### Ionisation energy, electron affinity and band gap of films with (11-20) faces

The ionisation energy, electron affinity and band gap shown for these 10 films with (11-20) faces are calculated values, obtained with rSCAN in VASP. These calculations start from structures that had already been relaxed with PBE.

```
crystal,crystal structure,film,ionisation energy (eV),electron affinity (eV),band gap (eV)
Al5As3P2(11-20),R3m,4.0 Å,6.108,3.7,2.38
GaAlN2(11-20),R3m,7.9 Å,5.903,3.7,2.19
Li2NbSbO6(11-20),R-3,10.4 Å,7.564,5.1,2.49
HgCdTe2(11-20),R3m,4.7 Å,5.511,3.7,1.83
AlP(11-20),wurtzite,15.5 Å,6.025,3.8,2.22
ZnBeO2(11-20),P3m1,8.9 Å,6.266,3.4,2.87
BeSe(11-20),wurtzite,7.3 Å,6.552,2.9,3.69
GaAgSbCl(11-20),R3m,8.7 Å,5.473,3.8,1.70
LiO(11-20),P6_3/mmc,7.9 Å,4.901,2.5,2.36
BiSb(11-20),R3m,11.2 Å,4.636,4.4,0.25
```

A larger band gap generally goes with a higher ionisation energy here, although individual crystals may not follow it. LiO(11-20) and GaAlN2(11-20) do not fit the pattern. The band gap of LiO(11-20), 2.36 eV, is larger than that of GaAlN2(11-20), 2.19 eV, but its ionisation energy is lower: 4.901 eV versus 5.903 eV. Across the table, ionisation energies run from 4.636 eV for BiSb(11-20) to 7.564 eV for Li2NbSbO6(11-20).